Films with (11-20) faces and their ionisation energy and minimum direct gap

The table below gives the ionisation energy and minimum direct gap of 21 films with (11-20) faces. All values come from PBE calculations carried out in SIESTA 5.4.2. The crystal structures used here come from an earlier relaxation with LDA.

| crystal | crystal structure | film | ionisation energy (eV) | minimum direct gap (eV) |
|---|---|---|---|---|
| Zr2SN2(11-20) | P6_3/mmc | 7.1 Å | 5.523 | 1.7 |
| Ge3C(11-20) | R3m | 3.6 Å | 4.498 | 0.7 |
| ScInCdO4(11-20) | R3m | 8.5 Å | 5.175 | 1.7 |
| MgSnN2(11-20) | R3m | 6.7 Å | 4.768 | 0.5 |
| Sc2InN3(11-20) | P3m1 | 6.9 Å | 3.714 | 1.4 |
| GeSn(11-20) | R-3m | 8.5 Å, H-capped | 4.382 | 0.7 |
| Y3C2Br(11-20) | P-3m1 | 7.2 Å | 2.015 | 0.7 |
| GaAlSb2(11-20) | R3m | 8.6 Å | 4.545 | 1.1 |
| AlIn4As2P3(11-20) | R3m | 4.1 Å | 5.242 | 2.1 |
| Al3BAs4(11-20) | R3m | 3.8 Å | 5.216 | 1.7 |
| NaNbSeS(11-20) | P-6m2 | 8.5 Å | 3.405 | 0.3 |
| GaAgO2(11-20) | P3m1 | 6.2 Å | 5.995 | 0.9 |
| ZnCdSe2(11-20) | P3m1 | 8.1 Å | 5.870 | 2.1 |
| Si3Ge(11-20) | P3m1 | 9.6 Å, H-capped | 4.642 | 1.8 |
| Ga2GeTe(11-20) | R3m | 4.2 Å | 4.900 | 1.3 |
| MgCdTe2(11-20) | P3m1 | 9.1 Å | 5.612 | 2.4 |
| Li3Sb(11-20) | P6_3/mmc | 11.4 Å | 3.964 | 0.7 |
| AlGa4As3P2(11-20) | R3m | 7.8 Å | 5.084 | 1.6 |
| InAs(11-20) | wurtzite | 6.4 Å | 5.148 | 1.4 |
| ScZnAlO4(11-20) | R3m | 4.8 Å | 5.504 | 3.2 |
| Zr2HfS6(11-20) | P-3m1 | 7.0 Å | 5.289 | 0.9 |

- Among these crystals, GaAgO2(11-20) has the highest ionisation energy, 5.995 eV, and Y3C2Br(11-20) the lowest, 2.015 eV.
- On the whole, the ionisation energy grows with the minimum direct gap, although the trend admits exceptions.
- Compare Si3Ge(11-20) with GaAgO2(11-20). The minimum direct gap of Si3Ge(11-20) is larger (1.8 eV against 0.9 eV), while its ionisation energy is lower (4.642 eV against 5.995 eV).
- Averaged over the 3 crystals that contain oxygen, the ionisation energy is 5.558 eV. For the rest of the table it is 4.657 eV.